## Computed distance to the site's neighbours, change in volume per atom, gap between filled and empty levels and substitution energy for selenium-doped crystals

This table contains the distance to the site's neighbours, change in volume per atom, gap between filled and empty levels and substitution energy of 8 selenium-doped crystals. All values were obtained from calculations with r2SCAN in VASP 6.6.1.

```
crystal    crystal structure                      defect  mean distance to neighbours (Å)  change in volume (%)  gap between filled and empty levels (eV)  substitution energy (eV)
Al4SbAsP2                R3m  Se-doped, cell of 32 atoms                           2.5485                 -1.81                                     0.000                    -0.692
Nb4As3P                   C2  Se-doped, cell of 32 atoms                           2.6054                  0.02                                     0.000                    -0.027
ZrHfSn2S8               C2/m  Se-doped, cell of 24 atoms                           2.7069                  0.81                                     0.597                     0.291
CdHgS2                   R3m  Se-doped, cell of 28 atoms                           2.6476                  0.91                                     0.462                     0.066
SrBi2O6                P-31m  Se-doped, cell of 27 atoms                           2.6373                  4.44                                     0.716                     2.325
PbO2                  rutile  Se-doped, cell of 24 atoms                           2.6193                  5.53                                     0.175                     2.768
GaInN2                   R3m  Se-doped, cell of 28 atoms                           2.4759                  5.74                                     0.000                     2.056
Ca3GeO                 Pm-3m  Se-doped, cell of 40 atoms                           2.6032                  5.81                                     0.277                     5.219
```

As a general tendency, rather than a rule, the crystals with a larger gap between filled and empty levels are also those with a larger distance to the site's neighbours. Se-doped SrBi2O6 departs from this tendency: its gap between filled and empty levels is larger than that of Se-doped ZrHfSn2S8 (0.716 eV against 0.597 eV), yet its distance to the site's neighbours is smaller (2.6373 Å against 2.7069 Å). Only neutral defects are treated, with energies defined relative to the pure elements as the source and sink of atoms.